Maximum atomic spin moment and density of states near the Fermi level for point defects in crystals that contain indium

This page collects calculated maximum atomic spin moment and density of states near the Fermi level for 8 point defects in crystals that contain indium. The calculations used PBEsol as implemented in VASP.

| crystal | crystal structure | defect | max. spin moment of an atom (μB) | DOS within 0.4 eV of the Fermi level (states/eV per atom) |
|---|---|---|---|---|
| InNi3 | Cu3Au type | Mn-doped, cell of 32 atoms | 2.852 | 1.2 |
| ScInCo6N2 | P4/mmm | Sc vacancy, cell of 39 atoms | 0.972 | 0.8 |
| Li3In | Fm-3m | Mn-doped, cell of 32 atoms | 3.762 | 0.4 |
| AlInFe6C2 | Fm-3m | 8.33% Hf | 1.767 | 1.0 |
| AlInCuO4 | R3m | O vacancy (next to 1 Cu and 3 In), cell of 27 atoms | 0.663 | 0.3 |
| Ti5In2CoN2 | I4/mmm | 20% Zr | 0.647 | 0.9 |
| In2Ni6BiSb | Pmm2 | 8.33% Mn | 2.559 | 0.7 |
| InFe3C | Pm-3m | 12.5% Al | 1.145 | 1.0 |

Across the table the density of states near the Fermi level ranges from 0.3 states/eV per atom for the O vacancy in AlInCuO4 to 1.2 states/eV per atom for Mn-doped InNi3. No clear trend connects the density of states near the Fermi level with the maximum atomic spin moment here.